Table of electron mean free path at 300 K and transverse speed of sound for crystals of space group Cmmm

Here I have collected electron mean free path at 300 K and transverse speed of sound for 6 crystals of space group Cmmm. All values were calculated with PBEsol, using the unnamed code.

| crystal | electron mean free path at 300 K (nm) | transverse speed of sound (km/s) |
|---|---|---|
| V5Al | 2.0 | 3.319 |
| V5Sn | 2.3 | 3.189 |
| Ta5Mo | 4.3 | 2.054 |
| Zr3HfN4 | 5.8 | 4.225 |
| In3Ni2Ag | 12.4 | 2.238 |
| NbMo3 | 16.5 | 3.309 |

Electron mean free path at 300 K and transverse speed of sound do not appear to be connected in any clear way here. The electron mean free path at 300 K is longest for NbMo3, with 16.5 nm, and shortest for V5Al, with 2.0 nm.